**Calculated elastic constant C11, elastic constant C33 and mean nearest-neighbour distance for crystals of three elements**

This file holds elastic constant C11, elastic constant C33 and mean nearest-neighbour distance for 13 crystals of three elements. The values come from PET-OMat-S calculations run in UPET 0.3.1.

```
crystal              C11 (GPa)  C33 (GPa)  mean nearest-neighbour distance (Å)
Na2NiCl4 (I4_1/amd)      28.19       27.0                                2.439
NaCdSb (P4/nmm)          47.64       39.5                                3.075
CdSnTe3 (R3m)            58.90       59.8                                3.012
Hg5TeS4 (I-4m2)          70.85       54.9                                2.635
SrTi2Si2 (P-3m1)         76.70       83.4                                2.714
Mn2FeNi (P4/mmm)        165.04      181.9                                2.477
CoNiGe4 (P4/mmm)        168.38      177.3                                2.451
Co2Ni5Pt (P4/mmm)       268.68      257.3                                2.493
V2AlFe3 (P4/mmm)        285.91      300.4                                2.453
NaNbO2 (P6_3/mmc)       343.31      306.0                                2.230
Ta5Al2C3 (R-3m)         354.76      329.4                                2.318
Ta2Nb3C5 (P-6m2)        433.10      602.0                                2.274
CrMoC (I-4m2)           535.28      252.2                                1.973
```

The mean nearest-neighbour distance is largest for NaCdSb and smallest for CrMoC. The values are 3.075 Å and 1.973 Å. Crystals with a larger mean nearest-neighbour distance mostly have a lower elastic constant C11. There are exceptions. The trend does not hold for SrTi2Si2 and Na2NiCl4. Mean nearest-neighbour distance: 2.714 Å for SrTi2Si2, 2.439 Å for Na2NiCl4. Elastic constant C11: 76.70 GPa for SrTi2Si2, 28.19 GPa for Na2NiCl4. So SrTi2Si2 has the larger mean nearest-neighbour distance, but its elastic constant C11 is higher. Na2NiCl4 and V2AlFe3 are close in mean nearest-neighbour distance, with 2.439 Å and 2.453 Å. Still, their values of elastic constant C11 are far apart, 28.19 GPa and 285.91 GPa.